**Crystals of space group R-3m: volume per atom and density of states near the Fermi level**

Listed are 17 crystals of space group R-3m and their volume per atom and density of states near the Fermi level. The calculations used PBEsol and were carried out in the unnamed plane-wave code.

```
crystal   volume per atom (Å³)  DOS within 0.2 eV of the Fermi level (states/eV per atom)
InAuN2                   12.44                                                        0.6
Ag5NCl2                  18.59                                                        0.3
Ti4C3O                    9.88                                                        0.4
AgAsSe2                  20.55                                                        0.2
HfTiCN                   10.76                                                        0.3
V4C3O                     8.86                                                        0.5
Ag4Te3                   23.46                                                        0.5
Ge2C3                    10.28                                                        0.2
Sc2AsTe                  22.08                                                        0.4
Ag4S3                    17.96                                                        0.6
ZrTi4N5                   9.79                                                        0.4
W2SiC                    12.61                                                        0.6
NaTiS2                   17.49                                                        0.6
Nb5CN4                   10.63                                                        0.4
Hf3Nb2C5                 11.70                                                        0.3
NiIrSi4                  14.17                                                        0.2
Al2NiB6                   8.20                                                        0.3
```

The volume per atom ranges from 8.20 Å³ for Al2NiB6 to 23.46 Å³ for Ag4Te3. No clear trend links the volumes per atom to the densities of states near the Fermi level in these data. Taken as a group, the 4 crystals that contain silver have a mean volume per atom of 20.14 Å³. The remaining crystals have a mean of 12.22 Å³.